### Calculated electron affinity, ionisation energy and minimum direct gap for films with (11-20) faces

Below are electron affinity, ionisation energy and minimum direct gap of 12 films with (11-20) faces. We calculated them with GPAW at the HSE06@PBE level. Structure relaxation was done separately, with r2SCAN.

\begin{tabular}{lrrrrr}
\hline
crystal & crystal structure & film & electron affinity (eV) & ionisation energy (eV) & minimum direct gap (eV) \\
\hline
KClO3(11-20) & R3m & 14.3 Å & 0.8 & 7.44 & 6.9 \\
KBrO3(11-20) & R3m & 11.9 Å & 2.0 & 7.52 & 5.5 \\
Al2O3(11-20) & R3m & 7.5 Å & 3.0 & 7.99 & 5.2 \\
Li2HCl(11-20) & R-3m & 11.6 Å & 1.5 & 6.15 & 4.8 \\
LaLuO3(11-20) & P3m1 & 5.6 Å & 1.3 & 5.33 & 4.4 \\
SiC(11-20) & wurtzite & 9.2 Å, H-capped & 1.8 & 5.66 & 3.8 \\
MgSe(11-20) & wurtzite & 6.3 Å & 3.0 & 6.68 & 3.7 \\
CsLuS2(11-20) & R-3m & 8.1 Å & 1.5 & 4.93 & 3.4 \\
MgZnTe2(11-20) & P3m1 & 8.8 Å & 3.1 & 6.07 & 3.0 \\
BaS(11-20) & NiAs type & 6.6 Å & 2.0 & 4.51 & 2.6 \\
Cs2O(11-20) & R-3m & 10.3 Å & 1.2 & 3.31 & 2.1 \\
In3AsP2(11-20) & P3m1 & 6.3 Å & 4.3 & 5.51 & 1.5 \\
\hline
\end{tabular}

In this table, minimum direct gap and ionisation energy tend to rise together. LaLuO3(11-20) breaks the pattern when set beside MgZnTe2(11-20). Its minimum direct gap is larger (4.4 eV against 3.0 eV). Its ionisation energy, however, is lower (5.33 eV against 6.07 eV).

Likewise, KClO3(11-20) and Al2O3(11-20) do not follow the tendency. The minimum direct gap is larger for KClO3(11-20) (6.9 eV) than for Al2O3(11-20) (5.2 eV). The ionisation energy of KClO3(11-20) is nonetheless lower (7.44 eV vs. 7.99 eV). Averaged over the 5 crystals that contain oxygen, the minimum direct gap is 4.8 eV. For the rest it is 3.3 eV. The minimum direct gap ranges from 1.5 eV for In3AsP2(11-20) to 6.9 eV for KClO3(11-20).